For 10 crystals that contain tantalum, the band gaps were computed with DD-RSH-CAM, using VASP. The results are given in the table. We took the structures as relaxed with HSE06 and did not relax them again. The mean atomic mass in the table is not a result of the calculations. It follows directly from the formula.

| crystal | band gap (eV) | mean atomic mass (u) |
|---|---|---|
| Ba2TaBiO6 (C2/m) | 4.25 | 76 |
| TaBiO4 (I4_1/amd) | 4.79 | 76 |
| TaVBi2O8 (P2/c) | 4.94 | 65 |
| TaVBi2O8 (I-4m2) | 5.01 | 65 |
| Ba2ScTaO6 (Fm-3m) | 5.89 | 60 |
| Ta2O5 (C2/m) | 6.25 | 63 |
| Ba2LaTaO6 (C2/m) | 6.26 | 69 |
| Ba2YTaO6 (C2/m) | 6.31 | 64 |
| Sr2TaAlO6 (Fm-3m) | 6.38 | 48 |
| Li3TaO4 (I-43m) | 7.58 | 33 |

Li3TaO4 has the largest band gap in the table (7.58 eV), and Ba2TaBiO6 the smallest (4.25 eV). The mean atomic mass and the band gap tend to move in opposite directions here: a higher mean atomic mass usually comes with a smaller band gap. Ba2LaTaO6 and Ba2ScTaO6 go against this trend. Ba2LaTaO6 has the higher mean atomic mass of the two (69 u against 60 u), yet its band gap (6.26 eV) is larger than that of Ba2ScTaO6 (5.89 eV). Compare TaVBi2O8 (P2/c) and Ba2YTaO6. Their mean atomic masses are almost equal, 65 u and 64 u, while the band gap is 4.94 eV for TaVBi2O8 (P2/c) and 6.31 eV for Ba2YTaO6. The mean band gap is 4.75 eV for the 4 crystals that contain bismuth and 6.45 eV for all others.